### Computed distance to the site's neighbours, change in volume per atom and maximum gap near the Fermi level for a set of point defects in crystals that contain germanium

The table below lists the distance to the site's neighbours, change in volume per atom and maximum gap near the Fermi level of 12 point defects in crystals that contain germanium, as calculated with PBE in GPAW 26.7.0.

| crystal | crystal structure | defect | mean distance to neighbours (Å) | change in volume (%) | max. gap near the Fermi level (eV) |
|---|---|---|---|---|---|
| SiGeO4 | I-4 | B-doped, cell of 30 atoms | 1.47 | -4.319 | 4.00 |
| TiSi2GeN4O2 | P1 | 16.7% Cl | 2.30 | 4.340 | 2.90 |
| Si5GeN8 | Pm | C-doped, cell of 42 atoms | 1.84 | 0.837 | 2.71 |
| Si4Ge | R-3m | B-doped, cell of 30 atoms | 2.09 | -3.030 | 0.49 |
| Si5Ge | P2/m | Sb-doped, cell of 24 atoms | 2.59 | 1.457 | 0.45 |
| Ge3TeSeS | Cm | P-doped, cell of 24 atoms | 2.52 | -3.118 | 0.39 |
| GeO2 | P4_2/mnm | Cl-doped, cell of 24 atoms | 2.31 | 8.622 | 0.37 |
| Ge2SnTe3 | Cm | Sb-doped, cell of 24 atoms | 3.16 | -1.017 | 0.36 |
| SiGe | Pmm2 | Bi-doped, cell of 32 atoms | 2.69 | 2.301 | 0.36 |
| Ge | P4_32_12 | Si-doped, cell of 24 atoms | 2.47 | -0.608 | 0.35 |
| Ge2SnTe2Se | P3m1 | S-doped, cell of 24 atoms | 2.53 | -1.890 | 0.31 |
| Si7Ge | C2/m | 7.14% In | 2.57 | 3.618 | 0.31 |

For the crystals listed here, the change in volume per atom and the distance to the site's neighbours appear to be unrelated. Averaged over the 3 crystals that contain tellurium, the change in volume per atom is -2.008 %. For the remaining crystals the mean is 1.469 %.